The values in this table were calculated, not taken from elsewhere: minimum direct gap, mean nearest-neighbour distance and electron affinity for 10 films with (110) faces, from PBE runs in GPAW.

```
crystal       crystal structure    film  minimum direct gap (eV)  mean nearest-neighbour distance (Å)  electron affinity (eV)
SrS(110)              rock salt  12.7 Å                    2.204                                 2.94                   1.941
HfC(110)            zinc blende  10.7 Å                    0.369                                 2.14                   3.026
BeSiN2(110)               I-42d   5.8 Å                    3.082                                 1.68                   3.281
LiMgAs(110)        half-Heusler   6.6 Å                    1.331                                 2.63                   3.337
ZnSe(110)           zinc blende  10.0 Å                    1.727                                 2.44                   3.965
CdS(110)            zinc blende   6.2 Å                    1.738                                 2.50                   4.155
InAs(110)           zinc blende  10.9 Å                    0.577                                 2.66                   4.279
CdGeAs2(110)              I-42d   4.3 Å                    0.946                                 2.45                   4.363
LiBiI4(110)                Imma   9.4 Å                    1.846                                 2.94                   4.391
ZnGeAs2(110)              I-42d   6.1 Å                    0.444                                 2.44                   4.843
```

There was no clear trend between the mean nearest-neighbour distance and the minimum direct gap in this set.